Calculated elastic constant C13, volume per atom, elastic constant C44 and elastic constant C12 for crystals of space group P-6m2 that contain oxygen

What follows is a table of 7 crystals of space group P-6m2 that contain oxygen. The elastic constant C13, volume per atom, elastic constant C44 and elastic constant C12 in it were calculated at the PET-OMat-S level with UPET 0.3.1.

| crystal | C13 (GPa) | volume per atom (Å³) | C44 (GPa) | C12 (GPa) |
|---|---|---|---|---|
| Li2VZnO4 | 62 | 10.688 | 67 | 131 |
| Li2TaZnO4 | 59 | 11.383 | 65 | 136 |
| LuGaIn2O6 | 95 | 13.194 | 64 | 151 |
| Li2NbZnO4 | 60 | 11.515 | 62 | 128 |
| MnGa2PbO6 | 78 | 12.634 | 43 | 272 |
| Ta3GeS4O | 45 | 19.181 | 42 | 92 |
| LaScO3 | 44 | 18.854 | 18 | 97 |

In this set, MnGa2PbO6 has the highest elastic constant C12, 272 GPa, and Ta3GeS4O the lowest, 92 GPa. There is a general tendency for the elastic constant C12 to be higher when the elastic constant C13 is higher, but it is a tendency, not a strict rule.

Compare Li2VZnO4 with Li2TaZnO4. Although Li2VZnO4 has the higher elastic constant C13, 62 GPa against 59 GPa, its elastic constant C12 of 131 GPa is lower than that of Li2TaZnO4, 136 GPa. In Li2VZnO4 131 GPa, Li2NbZnO4 128 GPa, Li2TaZnO4 136 GPa, one element is replaced by heavier members of the same group, and the elastic constant C12 shows no steady trend.